This table collects calculated mean nearest-neighbour distance and minimum direct gap for 9 films that contain chlorine, obtained with PBE as implemented in VASP.

```
crystal         crystal structure                     film  mean nearest-neighbour distance (Å)  minimum direct gap (eV)
LiCuCl2(11-20)               P3m1                    3.9 Å                                2.257                    2.504
Cs2SnCl6(100)               Fm-3m                   15.2 Å                                2.744                    2.652
AgCl(001)               rock salt                   14.0 Å                                2.779                    2.303
LaCl3(0001)                     –   9 Å, Cl at the surface                                2.813                    3.665
BaPbCl4(110)                    –  10 Å, Pb at the surface                                2.929                    3.775
TlCl(001)               rock salt                    6.5 Å                                2.967                    3.426
BaCl2(110)                      –  10 Å, Ba at the surface                                3.082                    4.816
KCl(110)                CsCl type                    8.1 Å                                3.289                    4.117
CsCl(001)               rock salt                    3.5 Å                                3.538                    4.353
```

In general, a larger minimum direct gap goes with a larger mean nearest-neighbour distance in this table, though not in every case. This does not hold for LiCuCl2(11-20) and AgCl(001). The minimum direct gap of LiCuCl2(11-20) is larger (2.504 eV against 2.303 eV), while its mean nearest-neighbour distance is smaller (2.257 Å against 2.779 Å). The mean nearest-neighbour distance ranges from 2.257 Å for LiCuCl2(11-20) to 3.538 Å for CsCl(001).